**Calculated bulk modulus, density and transverse speed of sound for crystals of four elements**

The table lists the bulk modulus, density and transverse speed of sound of 8 crystals of four elements, calculated with SG4 in VASP. The column for mean atomic mass is derived from the formula alone.

| crystal | bulk modulus (GPa) | density (g/cm³) | transverse speed of sound (km/s) | mean atomic mass (u) |
|---|---|---|---|---|
| In4GeSb2Te (I-42m) | 42.53 | 5.6 | 1.84 | 112.9 |
| InCdAsTe (R3m) | 47.41 | 5.8 | 1.78 | 107.4 |
| Ba2HfSe2S2 (I4/mmm) | 58.72 | 5.8 | 2.29 | 96.5 |
| Ga3CuP2Se2 (P-4m2) | 77.95 | 4.9 | 2.78 | 61.6 |
| Ba2ZrTiO6 (Fm-3m) | 169.38 | 6.3 | 4.08 | 51.0 |
| Mg2AlGa3O8 (R-3m) | 179.56 | 4.8 | 4.13 | 29.5 |
| MgAlGaO4 (Imma) | 184.15 | 4.4 | 4.46 | 26.4 |
| Mg2Al3GaO8 (R-3m) | 188.27 | 4.0 | 4.83 | 23.4 |

Mg2Al3GaO8 has the highest bulk modulus in the table (188.27 GPa), and In4GeSb2Te has the lowest (42.53 GPa). Reversing the order by mean atomic mass gives the order by bulk modulus, with no crystal out of place.